For 15 crystals of space group P4/nmm that contain palladium, the density and formation energy were calculated with PBE, using VASP 6.6.1, and the results are collected in the following table. The mean atomic mass follows from the formula and is therefore not a calculated result.

| crystal | density (g/cm³) | mean atomic mass (u) | formation energy (eV/atom) |
|---|---|---|---|
| AuPd | 15.2 | 152 | -0.05 |
| TaPd | 14.3 | 144 | -0.36 |
| HfPdGe | 10.7 | 119 | -0.32 |
| NiPd | 10.4 | 83 | 0.01 |
| EuPdPtAs2 | 10.1 | 121 | -0.79 |
| EuPdRuAs2 | 8.9 | 102 | -0.74 |
| LaPd2Sb2 | 8.5 | 119 | -0.88 |
| LaGaPd2Sb | 8.4 | 109 | -0.90 |
| VPdGe | 8.4 | 77 | -0.27 |
| EuAgPdAs2 | 8.2 | 103 | -0.68 |
| LaGa2Pd2 | 8.1 | 98 | -0.82 |
| YPd2Sb2 | 8.0 | 109 | -0.72 |
| TiPdGe | 7.7 | 76 | -0.43 |
| ZrPdP2 | 6.7 | 65 | -0.84 |
| ScPdC2 | 6.0 | 44 | -0.13 |

AuPd shows the highest density in the table (15.2 g/cm³), while the lowest belongs to ScPdC2 (6.0 g/cm³). On the whole, the crystals with the higher density are also those with the higher mean atomic mass. Compare NiPd with LaGaPd2Sb. The density is higher for NiPd (10.4 g/cm³, against 8.4 g/cm³), while the mean atomic mass of NiPd is lower (83 u, against 109 u). Its atoms taking up more room (21.49 Å³ against 13.21 Å³), LaGaPd2Sb is the less dense of the two, even though its atoms are heavier than those of NiPd.